Band gaps of crystals of space group I-42d

Here we list 9 crystals of space group I-42d together with their band gaps. The values are results of r2SCAN calculations that we run in VASP. All structures come from a prior relaxation with PBE. The mean atomic mass is not a calculated result. It follows from the formula.

| crystal | band gap (eV) | mean atomic mass (u) |
|---|---|---|
| KInSe2 | 1.84 | 77.97 |
| AgInTe2 | 0.42 | 119.47 |
| LiPN2 | 4.36 | 16.48 |
| LiBS2 | 2.86 | 20.47 |
| ZnCl2 | 4.71 | 45.43 |
| KLiF2 | 7.07 | 21.01 |
| InCuSe2 | 0.00 | 84.08 |
| InAgSe2 | 0.27 | 95.16 |
| SnS2 | 2.31 | 60.94 |

At the top of the range for band gap stands KLiF2 with 7.07 eV. At the bottom stands InCuSe2 with 0.00 eV. In most cases, a larger band gap goes together with a lower mean atomic mass. Compare AgInTe2 with InCuSe2: AgInTe2 has the larger band gap, 0.42 eV against 0.00 eV, while its mean atomic mass of 119.47 u is higher than the 84.08 u of InCuSe2. We see the same break for ZnCl2 compared with LiBS2. The band gap of ZnCl2 is larger, at 4.71 eV against 2.86 eV for LiBS2, while its mean atomic mass is higher, at 45.43 u against 20.47 u. A mean band gap of 0.63 eV holds for the 4 crystals that contain indium, against 4.26 eV for the remaining ones.